**Band gap, effective electron mass and effective hole mass of crystals of four elements**

Each of the 11 crystals of four elements in the table was calculated with MS2 in GPAW 26.7.0, and the columns give the band gap, effective electron mass and effective hole mass that came out. The crystal structures were relaxed beforehand with rev-vdW-DF2, a different method from the one used for these values.

| crystal | band gap (eV) | electron mass (mₑ) | hole mass (mₑ) |
|---|---|---|---|
| GeSnTeSe (Pm) | 0.31 | 0.182 | 0.262 |
| Ge4TeSe2S (Pm) | 0.61 | 0.264 | 0.319 |
| Ge5Sn3TeSe7 (Pm) | 0.61 | 0.216 | 0.341 |
| GeSnSeS (Pm) | 0.63 | 0.322 | 0.350 |
| Sn4AsClF4 (Cm) | 0.50 | 0.630 | 0.421 |
| ZnSnSeS (R3m) | 0.94 | 0.419 | 0.422 |
| AlB3SbN3 (Imm2) | 0.82 | 0.550 | 0.517 |
| AlB3PN3 (Imm2) | 1.47 | 0.535 | 0.573 |
| ScGe2SbS5 (P3m1) | 0.81 | 0.756 | 0.947 |
| WMoTe2Se2 (P3m1) | 0.63 | 0.541 | 1.145 |
| MgSi2GeO6 (R3) | 3.24 | 1.189 | 1.215 |

Sorted from the largest effective hole mass to the smallest effective hole mass, the list starts with MgSi2GeO6 at 1.215 mₑ and ends with GeSnTeSe at 0.262 mₑ. A larger effective hole mass is usually found in the crystals with a larger effective electron mass, although not in every case.

The tendency does not hold for Sn4AsClF4 and AlB3PN3. The effective electron mass of Sn4AsClF4 is larger, 0.630 mₑ compared with 0.535 mₑ, but its effective hole mass, 0.421 mₑ, is smaller than that of AlB3PN3, 0.573 mₑ. For AlB3SbN3 the effective electron mass is 0.550 mₑ, for WMoTe2Se2 it is 0.541 mₑ, almost the same. Their effective hole mass, on the other hand, is 0.517 mₑ and 1.145 mₑ.